Table of density and lattice parameter a for crystals with the cubic Laves structure

I ran PBE calculations in CP2K for 11 crystals with the cubic Laves structure, and the table collects the resulting density and lattice parameter a.

```
crystal	density (g/cm³)	a (Å)
TiCo2	7.5	6.640
TaCo2	13.1	6.718
NbCo2	9.2	6.738
HfCo2	12.2	6.854
ZrCo2	8.4	6.906
ZrAl2	4.6	7.509
YRh2	9.0	7.564
Au2P	12.2	7.730
SrIr2	13.5	7.741
Zn2Pb	8.8	7.999
Cd2Bi	9.2	8.561
```

In this table there is no clear relation between the lattice parameter a and the density. Among the crystals, 5 contain cobalt. Their average lattice parameter a is 6.771 Å, against 7.851 Å for the rest of the table.